Here are 11 crystals of space group Imm2, each with its density, formation energy, lattice parameter a and density of states near the Fermi level. The numbers come from calculations with HSE06, run in the unnamed plane-wave code.

```
crystal    density (g/cm³)  formation energy (eV/atom)  a (Å)  DOS within 0.2 eV of the Fermi level (states/eV per atom)
HfAu7Pt               18.4                       -0.21   4.30                                                      0.325
ScAu7Pt               17.1                       -0.31   4.25                                                      0.313
Ti2RuMoN2              7.8                       -0.85   4.17                                                      0.236
TaPd3Rh5              13.1                       -0.31   3.83                                                      0.720
Pd3Rh5W               13.4                       -0.12   3.81                                                      0.646
Pd3Rh5Mo              12.2                       -0.10   3.80                                                      0.654
HfTaNbC3              11.8                       -0.85   3.19                                                      0.240
HfTaMoC3              12.2                       -0.55   3.15                                                      0.315
HfTaVC3               11.5                       -0.71   3.12                                                      0.296
ZrTiNbN3               7.2                       -1.55   3.10                                                      0.286
ZrTiMoN3               7.4                       -1.26   3.04                                                      0.233
```

Look down the table, and a pattern appears. A higher density of states near the Fermi level generally goes with a higher formation energy. TaPd3Rh5 and Pd3Rh5W go against this tendency. TaPd3Rh5 has the higher density of states near the Fermi level, 0.720 states/eV per atom against 0.646 states/eV per atom. Yet its formation energy is lower, -0.31 eV/atom against -0.12 eV/atom. A similar case involves ZrTiNbN3 and Ti2RuMoN2. Here ZrTiNbN3 has the higher density of states near the Fermi level of the two, 0.286 states/eV per atom compared with 0.236 states/eV per atom. But its formation energy, -1.55 eV/atom, is lower than the -0.85 eV/atom found for Ti2RuMoN2.